## Calculated density of states near the Fermi level, volume per atom and band gap of crystals with the cubic perovskite structure that contain oxygen

Listed below are 6 crystals with the cubic perovskite structure that contain oxygen with their density of states near the Fermi level, volume per atom and band gap. These are calculated values, obtained with LDA in VASP 6.6.1. I should add that the mean atomic mass comes from the formula, not from the calculations.

```
crystal  DOS within 0.2 eV of the Fermi level (states/eV per atom)  volume per atom (Å³)  mean atomic mass (u)  band gap (eV)
NbPbO3                                                       0.374                 13.12                 69.62           0.00
TaPbO3                                                       0.404                 12.89                 87.23           0.00
SrRuO3                                                       0.729                 11.62                 47.34           0.00
CaMnO3                                                       0.420                  9.98                 28.60           0.00
AlGaO3                                                       0.400                  9.36                 28.94           0.00
VAlO3                                                        0.576                  8.98                 25.18           0.00
```

At 13.12 Å³, the volume per atom of NbPbO3 is the largest in the table. That of VAlO3, at 8.98 Å³, is the smallest. The volume per atom and the mean atomic mass tend to rise together: crystals with a larger volume per atom mostly show a higher mean atomic mass. For NbPbO3 and TaPbO3 the tendency is reversed. The volume per atom is 13.12 Å³ for NbPbO3 and 12.89 Å³ for TaPbO3, while the mean atomic mass is 69.62 u and 87.23 u, so that the mean atomic mass of NbPbO3 is lower despite its larger volume per atom.

I would add that LDA tends to give band gaps smaller than those measured. Volumes obtained with LDA tend to be slightly smaller than measured ones, which makes the densities slightly too high.